### Crystals that contain aluminium compared by mean nearest-neighbour distance and maximum zone-centre phonon frequency without LO shift

Collected here are 8 crystals that contain aluminium together with their mean nearest-neighbour distance and maximum zone-centre phonon frequency without LO shift, as calculated in the unnamed plane-wave code with PBEsol.

| crystal | mean nearest-neighbour distance (Å) | max. phonon at Γ, no LO shift (cm⁻¹) |
|---|---|---|
| ScAl2InO6 (P-3m1) | 1.924 | 773 |
| MgAl2O4 (spinel) | 1.926 | 742 |
| AlBiO3 (P6_3/mmc) | 1.965 | 809 |
| Al2W5Mo (P-4m2) | 2.544 | 356 |
| Al12CuRu (Amm2) | 2.558 | 424 |
| AlCuAg2 (Pmm2) | 2.701 | 272 |
| Ti3Al (Cu3Au type) | 2.832 | 301 |
| Al7Cd (P4/mmm) | 2.849 | 304 |

On the whole, the mean nearest-neighbour distance is smaller where the maximum zone-centre phonon frequency without LO shift is higher, although the rule is not strict. Al7Cd and AlCuAg2 provide a counterexample. The maximum zone-centre phonon frequency without LO shift of Al7Cd is higher (304 cm⁻¹ against 272 cm⁻¹), but the mean nearest-neighbour distance of Al7Cd is larger (2.849 Å against 2.701 Å). The largest mean nearest-neighbour distance belongs to Al7Cd (2.849 Å) and the smallest to ScAl2InO6 (1.924 Å).